Distance to the site's neighbours and change in volume per atom of selected gallium-doped crystals

For 9 gallium-doped crystals we give the distance to the site's neighbours and change in volume per atom. All values were computed with SevenNet-l3i5 using SevenNet.

| crystal | crystal structure | defect | mean distance to neighbours (Å) | change in volume (%) |
|---|---|---|---|---|
| InPt7 | Fm-3m | Ga-doped, cell of 64 atoms | 2.7863 | −0.44 |
| TiPt3Si4 | Pm | Ga-doped, cell of 32 atoms | 2.6961 | 0.81 |
| Si | I4_1/amd | Ga-doped, cell of 32 atoms | 2.6374 | 0.71 |
| Si3Ge2 | C2/m | Ga-doped, cell of 30 atoms | 2.4499 | 0.41 |
| ZrMnO3 | R3c | Ga-doped, cell of 40 atoms | 2.0771 | −0.50 |
| Al2O3 | R-3c | Ga-doped, cell of 40 atoms | 2.0008 | 0.93 |
| Ge2SiN4 | I-42d | Ga-doped, cell of 28 atoms | 1.9335 | 0.90 |
| ZnCdO2 | P3m1 | Ga-doped, −0.75% biaxial strain in the (0001) plane, cell of 36 atoms | 1.9045 | 0.04 |
| MgZnO2 | I2_12_12_1 | Ga-doped, −1% biaxial strain in the (100) plane, cell of 32 atoms | 1.8971 | −0.12 |

The distance to the site's neighbours ranges from 1.8971 Å for Ga-doped MgZnO2 to 2.7863 Å for Ga-doped InPt7. Across this table, the distance to the site's neighbours gives no clear guide to the change in volume per atom. The distance to the site's neighbours hardly differs between Ga-doped Ge2SiN4 and Ga-doped ZnCdO2 (1.9335 Å, 1.9045 Å), while the change in volume per atom does: 0.90 % against 0.04 %.